Crystals that contain platinum: calculated Drude plasma energy, c-axis product of resistivity and mean free path, mean nearest-neighbour distance and electron–phonon coupling constant

We report the Drude plasma energy, c-axis product of resistivity and mean free path, mean nearest-neighbour distance and electron–phonon coupling constant of 16 crystals that contain platinum. All values were obtained from PBEsol calculations performed with the unnamed plane-wave code.

| crystal | structure | Drude plasma energy (eV) | c-axis product of resistivity and mean free path (×10⁻¹⁶ Ω m²) | mean nearest-neighbour distance (Å) | electron–phonon coupling λ |
|---|---|---|---|---|---|
| PtIr | R-3m | 8.5 | 3.873 | 2.73 | 0.5 |
| PtRh3 | P-6m2 | 7.4 | 3.704 | 2.67 | 0.5 |
| PtIr | WC type | 7.2 | 3.808 | 2.74 | 0.7 |
| CuPt3 | P4/mmm | 7.1 | 6.073 | 2.66 | 0.4 |
| Ag2Pt | CdI2 type | 7.0 | 14.241 | 2.79 | 0.2 |
| AgPt | R-3m | 7.0 | 13.724 | 2.77 | 0.2 |
| AuPt | R-3m | 6.9 | 10.820 | 2.81 | 0.2 |
| PtRu3 | P-6m2 | 6.9 | 11.913 | 2.62 | 0.4 |
| Al2Pt | CdI2 type | 6.4 | 9.060 | 2.60 | 0.3 |
| SrGa2Pt3 | P6/mmm | 5.6 | 7.178 | 2.68 | 0.3 |
| SrGa3Pt | I4mm | 5.6 | 17.085 | 2.65 | 0.5 |
| Al3CuPt | P3m1 | 5.4 | 19.393 | 2.48 | 0.2 |
| AgPt3 | I4/mmm | 5.3 | 8.790 | 2.79 | 0.4 |
| Al3CoNiPt | P4mm | 5.1 | 12.637 | 2.50 | 0.4 |
| Pt3W | I4/mmm | 5.1 | 14.458 | 2.74 | 0.4 |
| LaGa3Pt | I4mm | 4.5 | 17.919 | 2.62 | 0.5 |

Of all entries, Al3CuPt shows the largest c-axis product of resistivity and mean free path, 19.393 ×10⁻¹⁶ Ω m², whereas the c-axis product of resistivity and mean free path of PtRh3, 3.704 ×10⁻¹⁶ Ω m², is the smallest. With some exceptions, the crystals with a higher Drude plasma energy show a smaller c-axis product of resistivity and mean free path.

One departure from the trend concerns Ag2Pt and AgPt3: the Drude plasma energy of Ag2Pt is higher (7.0 eV versus 5.3 eV), yet its c-axis product of resistivity and mean free path (14.241 ×10⁻¹⁶ Ω m²) is larger than that of AgPt3 (8.790 ×10⁻¹⁶ Ω m²). Likewise, AgPt does not follow the trend when compared with SrGa2Pt3: its Drude plasma energy is higher (7.0 eV against 5.6 eV), whereas its c-axis product of resistivity and mean free path, at 13.724 ×10⁻¹⁶ Ω m², is larger than the 7.178 ×10⁻¹⁶ Ω m² of SrGa2Pt3. The Drude plasma energy of CuPt3 (7.1 eV) is close to that of AgPt (7.0 eV), whereas their c-axis product of resistivity and mean free path values, 6.073 ×10⁻¹⁶ Ω m² and 13.724 ×10⁻¹⁶ Ω m², are distinctly different.